## Results for point defects in crystals that contain arsenic: distance to the site's neighbours, substitution energy and change in volume per atom

Using VASP at the PBEsol level, we obtain the distance to the site's neighbours, substitution energy and change in volume per atom of 9 point defects in crystals that contain arsenic, listed in the table.

<table>
<tr><th>crystal</th><th>crystal structure</th><th>defect</th><th>mean distance to neighbours (Å)</th><th>substitution energy (eV)</th><th>change in volume (%)</th></tr>
<tr><td>AlGa2In3As6</td><td>P-4m2</td><td>Si-doped, cell of 24 atoms</td><td>2.4969</td><td>1.336</td><td>-0.340</td></tr>
<tr><td>Ga4AsN3</td><td>P-43m</td><td>Al-doped, cell of 32 atoms</td><td>2.0349</td><td>-1.258</td><td>-0.378</td></tr>
<tr><td>FeAs2</td><td>Pnnm</td><td>Ir-doped, cell of 24 atoms</td><td>2.4507</td><td>-0.136</td><td>2.252</td></tr>
<tr><td>Al4InAs2P3</td><td>Imm2</td><td>Ge-doped, cell of 30 atoms</td><td>2.4192</td><td>1.806</td><td>0.218</td></tr>
<tr><td>Nb6As5P</td><td>C2</td><td>S-doped, cell of 36 atoms</td><td>2.5594</td><td>-0.827</td><td>-0.612</td></tr>
<tr><td>GaAlAs2</td><td>P3m1</td><td>Zn-doped, cell of 36 atoms</td><td>2.4399</td><td>0.784</td><td>-0.234</td></tr>
<tr><td>GaBAs2</td><td>R3m</td><td>Sn-doped, cell of 28 atoms</td><td>2.5356</td><td>1.721</td><td>2.017</td></tr>
<tr><td>Al2GaAsP2</td><td>P3m1</td><td>Zn-doped, cell of 24 atoms</td><td>2.3991</td><td>1.170</td><td>-0.465</td></tr>
<tr><td>In2AsP</td><td>R3m</td><td>Ga-doped, cell of 28 atoms</td><td>2.4384</td><td>-0.290</td><td>-1.687</td></tr>
</table>

The distance to the site's neighbours does not follow the change in volume per atom in any clear way across these crystals. Among the crystals, S-doped Nb6As5P reaches the largest distance to the site's neighbours with 2.5594 Å, while Al-doped Ga4AsN3 shows the smallest distance to the site's neighbours with 2.0349 Å.

We treat all defects as neutral and compute their energies for atoms exchanged with the pure elements.